Crystals that contain magnesium: transverse speed of sound and Poisson's ratio

The numbers below are calculated, not measured. They give transverse speed of sound and Poisson's ratio for 9 crystals that contain magnesium, from MACE-MPA-0 runs in MACE 0.3.16. The mean atomic mass follows from the formula alone. The calculations don't give it.

```json
[
  {"crystal": "MgGeSbAs (Ama2)", "transverse speed of sound (km/s)": 1.537, "mean atomic mass (u)": 73.40, "Poisson's ratio": 0.393},
  {"crystal": "Mg4TeSe3 (P-43m)", "transverse speed of sound (km/s)": 2.282, "mean atomic mass (u)": 57.72, "Poisson's ratio": 0.331},
  {"crystal": "Mg3B2S6 (Pnnm)", "transverse speed of sound (km/s)": 3.375, "mean atomic mass (u)": 26.08, "Poisson's ratio": 0.304},
  {"crystal": "MgCdO2 (P4/mmm)", "transverse speed of sound (km/s)": 3.299, "mean atomic mass (u)": 42.18, "Poisson's ratio": 0.300},
  {"crystal": "Mg7Hf (Fm-3m)", "transverse speed of sound (km/s)": 2.521, "mean atomic mass (u)": 43.58, "Poisson's ratio": 0.295},
  {"crystal": "MgGa2O4 (Imma)", "transverse speed of sound (km/s)": 4.061, "mean atomic mass (u)": 32.54, "Poisson's ratio": 0.283},
  {"crystal": "MgZnSiO4 (Imma)", "transverse speed of sound (km/s)": 4.497, "mean atomic mass (u)": 25.97, "Poisson's ratio": 0.277},
  {"crystal": "SrLi2MgAsPO8 (P3)", "transverse speed of sound (km/s)": 3.535, "mean atomic mass (u)": 25.69, "Poisson's ratio": 0.275},
  {"crystal": "MgBi2O6 (Pmn2_1)", "transverse speed of sound (km/s)": 2.674, "mean atomic mass (u)": 59.81, "Poisson's ratio": 0.248}
]
```

MgZnSiO4 has the highest transverse speed of sound, at 4.497 km/s. MgGeSbAs has the lowest, at 1.537 km/s. If you sort by transverse speed of sound, the mean atomic mass mostly drops as you go. A higher transverse speed of sound tends to mean a lower mean atomic mass. Mg3B2S6 and MgGa2O4 are a counterexample. With 4.061 km/s against 3.375 km/s, MgGa2O4 has the higher transverse speed of sound. But its mean atomic mass is higher: 32.54 u, against 26.08 u for Mg3B2S6. I split the table. The 5 crystals that contain oxygen average 3.613 km/s in transverse speed of sound. The remaining ones average 2.429 km/s. One caveat: some of these crystals exist only on paper. Whether all of them can be made is not shown by these calculations.